Table of mean nearest-neighbour distance and minimum direct gap for crystals of space group P2_1/m

The table below gives the mean nearest-neighbour distance and minimum direct gap of 7 crystals of space group P2_1/m, calculated with r2SCAN in the unnamed code.

\begin{tabular}{lrr}
\hline
crystal & mean nearest-neighbour distance (Å) & minimum direct gap (eV) \\
\hline
La2Si2O7 & 1.7582 & 5.5 \\
Y2Si2O7 & 1.7248 & 6.1 \\
SiGe & 2.3768 & 0.9 \\
In6S7 & 2.6055 & 0.5 \\
KClO3 & 1.7523 & 6.0 \\
Sc2Si2O7 & 1.6909 & 5.1 \\
Zr2N2O & 2.0816 & 1.9 \\
\hline
\end{tabular}

The largest minimum direct gap in the table belongs to Y2Si2O7, at 6.1 eV, and the smallest to In6S7, at 0.5 eV. There is a general tendency for a larger mean nearest-neighbour distance to be accompanied by a smaller minimum direct gap. The tendency does not hold for KClO3 and Sc2Si2O7. Here the crystal with the larger mean nearest-neighbour distance, KClO3 (1.7523 Å against 1.6909 Å), has the larger minimum direct gap (6.0 eV against 5.1 eV).